On the shear modulus, mean nearest-neighbour distance and Debye temperature of crystals of space group P-4m2 that contain sulfur

Here I collect 6 crystals of space group P-4m2 that contain sulfur together with their shear modulus, mean nearest-neighbour distance and Debye temperature. All values come from my own PET-OMat-S calculations in UPET.

\begin{tabular}{lrrr}
\hline
crystal & shear modulus (GPa) & mean nearest-neighbour distance (Å) & elastic Debye temperature (K) \\
\hline
HfSnS4 & 26 & 2.51 & 262 \\
MgCdS2 & 18 & 2.50 & 269 \\
Mg3Zn3Se4S2 & 22 & 2.47 & 280 \\
CuInS2 & 25 & 2.37 & 280 \\
Al3CuAs2S2 & 38 & 2.38 & 392 \\
ZnBeS2 & 45 & 2.19 & 473 \\
\hline
\end{tabular}

Where the mean nearest-neighbour distance is larger, the Debye temperature is mostly lower. Compare Al3CuAs2S2 and CuInS2. The mean nearest-neighbour distance is 2.38 Å for Al3CuAs2S2 and 2.37 Å for CuInS2, the Debye temperature 392 K and 280 K. Here the crystal with the larger mean nearest-neighbour distance has the higher Debye temperature, contrary to the trend. CuInS2 and Al3CuAs2S2 have nearly the same mean nearest-neighbour distance (2.37 Å and 2.38 Å), but their Debye temperature differs clearly: 280 K against 392 K.